We calculated the product of resistivity and mean free path and Fermi velocity of 6 crystals that contain copper with LDA. The calculations were run in VASP 6.6.1, and the results are collected in the table below. Before these calculations, the structures had been relaxed with another method, PBEsol.

```
crystal  structure  resistivity × mean free path (×10⁻¹⁶ Ω m²)  mean Fermi velocity (×10⁵ m/s)
CuIr        P4/mmm                                        4.41                             3.5
CuRu       WC type                                        4.60                             3.7
Cu2Ru         Immm                                        5.80                             3.7
CuMo        P4/mmm                                        5.95                             5.8
Cu2Ag         Immm                                        7.58                            10.8
CuAu        P4/mmm                                        8.24                            10.9
```

The product of resistivity and mean free path and the Fermi velocity tend to go together here. Where the product of resistivity and mean free path is larger, the Fermi velocity is mostly higher as well. The product of resistivity and mean free path ranges from 4.41 ×10⁻¹⁶ Ω m² for CuIr to 8.24 ×10⁻¹⁶ Ω m² for CuAu.